Computed change in volume per atom and distance to the site's neighbours for a set of nitrogen-doped crystals

The table lists 11 nitrogen-doped crystals with their change in volume per atom and distance to the site's neighbours, calculated with SevenNet-0 in SevenNet.

```json
[
  {"crystal": "B13C2", "crystal structure": "R-3m", "defect": "N-doped, cell of 60 atoms", "change in volume (%)": -0.06, "mean distance to neighbours (Å)": 1.755},
  {"crystal": "LaYGeO5", "crystal structure": "Pc", "defect": "N-doped, cell of 32 atoms", "change in volume (%)": 1.89, "mean distance to neighbours (Å)": 1.791},
  {"crystal": "CuO", "crystal structure": "P4_2/mmc", "defect": "N-doped, cell of 32 atoms", "change in volume (%)": -0.38, "mean distance to neighbours (Å)": 1.891},
  {"crystal": "ScNbB2", "crystal structure": "Pmn2_1", "defect": "N-doped, cell of 32 atoms", "change in volume (%)": -0.91, "mean distance to neighbours (Å)": 1.896},
  {"crystal": "GeO2", "crystal structure": "Pbcn", "defect": "N-doped, cell of 24 atoms", "change in volume (%)": 0.97, "mean distance to neighbours (Å)": 1.958},
  {"crystal": "Zn2BiSbO6", "crystal structure": "R-3", "defect": "N-doped, cell of 30 atoms", "change in volume (%)": -0.91, "mean distance to neighbours (Å)": 1.981},
  {"crystal": "TiSiC2", "crystal structure": "P3m1", "defect": "N-doped, cell of 36 atoms", "change in volume (%)": -0.46, "mean distance to neighbours (Å)": 1.985},
  {"crystal": "Si", "crystal structure": "diamond", "defect": "N-doped, cell of 32 atoms", "change in volume (%)": -3.42, "mean distance to neighbours (Å)": 2.010},
  {"crystal": "LiCrO2", "crystal structure": "C2/m", "defect": "N-doped, cell of 32 atoms", "change in volume (%)": 0.56, "mean distance to neighbours (Å)": 2.128},
  {"crystal": "Sc2O3", "crystal structure": "C2/m", "defect": "N-doped, cell of 30 atoms", "change in volume (%)": 0.43, "mean distance to neighbours (Å)": 2.165},
  {"crystal": "BiSeO", "crystal structure": "I4/mmm", "defect": "N-doped, cell of 30 atoms", "change in volume (%)": 0.46, "mean distance to neighbours (Å)": 2.317}
]
```

The distance to the site's neighbours of N-doped BiSeO, 2.317 Å, is the largest distance to the site's neighbours in the table. At the other end stands N-doped B13C2 with 1.755 Å. No clear relation between the change in volume per atom and the distance to the site's neighbours is seen in this table.